Computed density of states near the Fermi level and work function for sheets that contain tellurium

The following table holds density of states near the Fermi level and work function of 15 sheets that contain tellurium, as computed with r2SCAN+D3(BJ) in VASP 6.6.1.

```
crystal            form  DOS within 0.2 eV of the Fermi level (states/eV per atom)  work function (eV)
WMoTe4     single layer                                                       0.13                4.62
MoTe2      single layer                                                       0.17                4.66
HfTe2      single layer                                                       0.19                4.77
NbWTe4     single layer                                                       0.61                5.08
TiTe2      single layer                                                       0.41                4.92
Zr2TiTe6       2 layers                                                       0.28                4.99
VTe2           4 layers                                                       0.67                5.01
Zr2Te3Se       2 layers                                                       0.14                5.06
CuTe           4 layers                                                       0.36                4.67
PtTe           3 layers                                                       0.46                4.70
Ti2PTe2        3 layers                                                       0.40                5.02
Ta5Te2     single layer                                                       0.60                3.82
HfTaTe2S2  single layer                                                       0.50                4.64
Hf2Te3S        3 layers                                                       0.13                4.84
In2Te3         2 layers                                                       0.31                5.50
```

The work function spans from 3.82 eV for Ta5Te2 to 5.50 eV for In2Te3. We find no clear link between the density of states near the Fermi level and the work function for these crystals.